The following 9 crystals that contain oxygen were calculated with SevenNet-0 in SevenNet, and the table reports their volume per atom and density. The mean atomic mass is not a calculated result but follows directly from the chemical formula.

```
crystal             volume per atom (Å³)  density (g/cm³)  mean atomic mass (u)
Ba2HfTiO6 (P4mm)                   14.16            7.003                 59.70
LaCrO3 (R-3c)                      12.23            6.488                 47.78
NaLaHfNbO6 (F-43m)                 13.58            6.474                 52.93
Ba2LaSbO6 (C2/m)                   16.60            6.314                 63.13
LiNbBi2O6 (Pm)                     17.02            5.989                 61.38
TiGaO3 (R3c)                       10.63            5.173                 33.12
KLiNb2O6 (R3)                      13.15            4.139                 32.78
Al2O3 (R-3c)                        8.76            3.867                 20.39
Ca6SiGeO2 (Imm2)                   21.28            2.912                 37.32
```

The volume per atom is largest for Ca6SiGeO2 and smallest for Al2O3, with values of 21.28 Å³ and 8.76 Å³ respectively. The volumes per atom and mean atomic masses broadly follow each other: where the volume per atom is larger, the mean atomic mass is mostly higher too. A case that does not fit is the comparison of Ca6SiGeO2 (volume per atom 21.28 Å³, mean atomic mass 37.32 u) with Ba2HfTiO6 (volume per atom 14.16 Å³, mean atomic mass 59.70 u), where the larger volume per atom is accompanied by a lower mean atomic mass.